**Computed band gap and lattice parameter c for crystals of space group Pmm2 that contain lead**

For 9 crystals of space group Pmm2 that contain lead, we calculated the band gap and lattice parameter c with SCAN, using VASP. The results are collected in the table below.

| crystal | band gap (eV) | c (Å) |
|---|---|---|
| GeSn2Pb | 0.0 | 6.467 |
| Si2Ge3Pb2C | 0.0 | 6.456 |
| Si2Ge3SnPbC | 0.0 | 6.302 |
| TiPbBi2O6 | 1.6 | 5.957 |
| ZrPbBi2O6 | 1.1 | 5.903 |
| HfPbBi2O6 | 1.1 | 5.861 |
| SnPbBi2O6 | 1.0 | 5.825 |
| ZrTiPb2O6 | 2.7 | 4.290 |
| BaHf2PbO6 | 4.0 | 4.151 |

The lattice parameter c and the band gap largely run against each other here: a larger lattice parameter c usually comes with a smaller band gap. The trend does not hold for TiPbBi2O6 and SnPbBi2O6. Although the lattice parameter c of TiPbBi2O6 is larger (5.957 Å versus 5.825 Å), its band gap (1.6 eV) is larger than that of SnPbBi2O6 (1.0 eV).